Below are 16 crystals of space group P4mm. For each one, the table shows the elastic constant C11, Debye temperature and longitudinal speed of sound that come out of our EAM calculations in LAMMPS.

| crystal | C11 (GPa) | elastic Debye temperature (K) | longitudinal speed of sound (km/s) |
|---|---|---|---|
| Fe2Pd3Pt3 | 291.1 | 300 | 4.6 |
| Co3Ni3Pt2 | 243.2 | 317 | 4.6 |
| Ni2PdPt | 286.6 | 295 | 4.4 |
| Ta5Co11 | 289.8 | 356 | 5.1 |
| CoNiCuPt | 246.6 | 305 | 4.3 |
| Co2NiAg | 209.3 | 321 | 4.7 |
| NiCu2Ag | 150.1 | 253 | 4.1 |
| Co2NiCu4Pt | 224.3 | 327 | 4.4 |
| FeCo2Ni4Pt | 231.0 | 359 | 4.9 |
| TiPdPt2 | 275.1 | 236 | 4.1 |
| Co2Ni3Cu3 | 271.6 | 404 | 5.2 |
| Fe2Co3Cu2Pt7 | 318.6 | 274 | 4.2 |
| FeNi4Pd2Pt | 226.1 | 319 | 4.6 |
| Ni3PdPt4 | 291.0 | 276 | 4.3 |
| CoNi2Pt | 284.0 | 317 | 4.5 |
| FeCo2Ni3 | 288.8 | 415 | 5.4 |

Of all these crystals, NiCu2Ag shows the lowest elastic constant C11 at 150.1 GPa, while Fe2Co3Cu2Pt7 reaches 318.6 GPa, the highest elastic constant C11 here. Sorting by Debye temperature doesn't sort the crystals by elastic constant C11 in any clear way. Compare Co2NiAg and CoNi2Pt. Their Debye temperature is nearly equal (321 K and 317 K), while their elastic constant C11 is clearly apart (209.3 GPa and 284.0 GPa). These results leave open whether every crystal in the list can be made, and some of them exist only on paper.